### Point defects in crystals that contain calcium, maximum gap near the Fermi level and defect formation energy

This entry lists 12 point defects in crystals that contain calcium together with their maximum gap near the Fermi level and defect formation energy, which I obtained from PBEsol calculations in VASP.

```
crystal	crystal structure	defect	max. gap near the Fermi level (eV)	defect formation energy (eV)
CaTi2PbO6	Pmm2	O vacancy (site 1 of 4), cell of 29 atoms	2.4	5.583
CaGa2S4	Cccm	F interstitial, cell of 29 atoms	2.4	-0.986
Sr4CaCl10	Immm	Ca-on-Sr antisite (site 2 of 2), cell of 30 atoms	5.1	0.448
Ca3P2O8	R-3m	O vacancy (2-fold site), cell of 51 atoms	4.2	4.773
Rb2Ca2SbAs	P4mm	Rb interstitial, +1.5% biaxial strain in the (001) plane, cell of 25 atoms	1.4	1.218
CaMgO2	R-3m	O vacancy, cell of 27 atoms	2.3	6.807
CaCdF4	R-3m	Cd-on-Ca antisite, cell of 24 atoms	3.9	5.382
CaF2	fluorite	F vacancy, cell of 47 atoms	5.6	6.624
Ba2CaWO6	I4/m	Ca vacancy, cell of 39 atoms	3.1	9.406
BaCaGa4O8	Imm2	H interstitial, cell of 29 atoms	2.9	1.476
CaCO3	R-3c	O vacancy, cell of 29 atoms	3.2	4.959
Ca4ZrHf3S12	Pm	S vacancy (site 7 of 12), cell of 39 atoms	0.5	3.248
```

The defect formation energy ranges from -0.986 eV for the F interstitial in CaGa2S4 to 9.406 eV for the Ca vacancy in Ba2CaWO6. Knowing the maximum gap near the Fermi level of a crystal in this table tells me little about its defect formation energy. For the 6 entries that contain oxygen, the mean defect formation energy comes to 5.501 eV, compared with 2.656 eV for all others.

The defect energies are for neutral defects, with atoms exchanged with the pure elements.